We calculated the band gaps for 6 crystals that contain magnesium and collected the results in the table below. The method was AM05, and the program was VASP. We did not relax the structures in this step. They had already been relaxed with r2SCAN. The column with the mean atomic mass was taken from the formulas, not from the calculations.

| crystal | structure | mean atomic mass (u) | band gap (eV) |
|---|---|---|---|
| MgZn2CdS4 | P3m1 | 49.5 | 1.674 |
| YMg2 | P6_3/mmc | 45.8 | 0.000 |
| Mg2Zn5CdO8 | P1 | 38.5 | 1.116 |
| Mg2SiSnO6 | R3 | 29.1 | 3.712 |
| CaMg3C8 | Immm | 17.4 | 1.934 |
| MgC2 | P4_2/mnm | 16.1 | 2.469 |

Next we compared the band gap with the mean atomic mass. Crystals with a larger band gap mostly had a lower mean atomic mass, though not in every case. The trend did not hold for every pair. MgZn2CdS4 had the larger band gap (1.674 eV against 0.000 eV), yet its mean atomic mass (49.5 u) was higher than that of YMg2 (45.8 u). The band gap was largest for Mg2SiSnO6 at 3.712 eV and smallest for YMg2 at 0.000 eV.

Band gaps calculated with AM05 are usually smaller than measured ones.